Using PBE in Quantum ESPRESSO, we calculated the density and density of states near the Fermi level of 15 crystals that contain molybdenum, and the results are listed below. The column for mean atomic mass is taken from the formula of each crystal, not from the calculations.

\begin{tabular}{lrrrr}
\hline
crystal & structure & density (g/cm³) & mean atomic mass (u) & DOS within 0.2 eV of the Fermi level (states/eV per atom) \\
\hline
Na2ReMoO6 & R-3 & 6.03 & 42.4 & 0.3 \\
Nb3MoN4 & P-6m2 & 8.32 & 53.8 & 0.3 \\
Ni2RuMo3Si3 & P3m1 & 7.17 & 65.6 & 0.3 \\
Hf2NbMoC4 & R3m & 10.59 & 74.2 & 0.3 \\
Sr2TiMoO6 & I4/m & 5.51 & 41.5 & 0.3 \\
WMoN2 & P6\_3/mmc & 12.54 & 77.0 & 0.4 \\
NbW2Mo & Imm2 & 14.06 & 139.1 & 0.4 \\
Ti2MoN3 & P-3m1 & 6.64 & 39.0 & 0.5 \\
AlMo6Ge & Pm-3 & 9.19 & 84.4 & 0.5 \\
TiMoN & I-4m2 & 7.25 & 52.6 & 0.6 \\
Ti2Mo2CN & Pm & 7.04 & 52.3 & 0.6 \\
Hf2NbMoSi4 & Pmmm & 8.33 & 82.3 & 0.6 \\
Mo2N & I4\_1/amd & 9.44 & 68.6 & 0.7 \\
CuMo & P4/mmm & 9.58 & 79.7 & 0.7 \\
Zr4Mo2BN & P-3m1 & 7.34 & 72.7 & 0.9 \\
\hline
\end{tabular}

There is a general tendency for the density to be higher in crystals whose mean atomic mass is higher. Exceptions exist. Take AlMo6Ge: its mean atomic mass, 84.4 u, is higher than that of Hf2NbMoC4, 74.2 u. Yet its density, 9.19 g/cm³, is lower than that of Hf2NbMoC4, 10.59 g/cm³. AlMo6Ge has the heavier atoms, yet it is less dense than Hf2NbMoC4. Its atoms take up more room, 15.3 Å³ per atom compared with 11.6 Å³, and that fully accounts for the result, because density is mean atomic mass over volume per atom. Likewise, the mean atomic mass of Hf2NbMoSi4 (82.3 u) is higher than that of WMoN2 (77.0 u), yet the density of Hf2NbMoSi4 is lower, at 8.33 g/cm³ against 12.54 g/cm³. Comparing Hf2NbMoSi4 and WMoN2, Hf2NbMoSi4 has heavier atoms but still ends up less dense. The roomier packing of Hf2NbMoSi4 (16.4 Å³ per atom, versus 10.2 Å³) is what does it, since density is mean atomic mass divided by volume per atom. Splitting the table, the 4 entries that contain titanium come out at a mean density of 6.61 g/cm³, compared with 9.33 g/cm³ for the remainder.